**Debye temperature, Poisson's ratio and density of crystals that contain hydrogen**

This table summarises the Debye temperature, Poisson's ratio and density of 12 crystals that contain hydrogen. The values are not measured but were calculated with PET-OMAD-S in UPET.

| crystal | structure | elastic Debye temperature (K) | Poisson's ratio | density (g/cm³) |
|---|---|---|---|---|
| K4H3F | Pm-3m | 307 | 0.213 | 1.774 |
| RbLiH2 | P4/mmm | 299 | 0.209 | 2.073 |
| CaGaGeH | P3m1 | 351 | 0.243 | 4.498 |
| SrHCl | P4/nmm | 322 | 0.255 | 3.660 |
| Cs3KH4 | Pm-3m | 169 | 0.246 | 3.189 |
| Li6H5F | C2/m | 1016 | 0.149 | 1.149 |
| AgHF2 | R-3m | 132 | 0.462 | 4.416 |
| VH2 | fluorite | 549 | 0.381 | 4.878 |
| LiH | rock salt | 1096 | 0.123 | 0.846 |
| K4H3I | Pm-3m | 235 | 0.244 | 1.871 |
| KH | rock salt | 313 | 0.195 | 1.512 |
| Li2HF | C2/m | 886 | 0.123 | 1.755 |

The density and the Poisson's ratio rise together in most cases, though not in every pair of crystals. CaGaGeH departs from this tendency. Its density is higher than that of SrHCl (4.498 g/cm³ against 3.660 g/cm³), yet its Poisson's ratio is lower (0.243 against 0.255). For CaGaGeH and AgHF2 the density is practically the same (4.498 g/cm³ and 4.416 g/cm³), whereas the Poisson's ratio is not (0.243 and 0.462).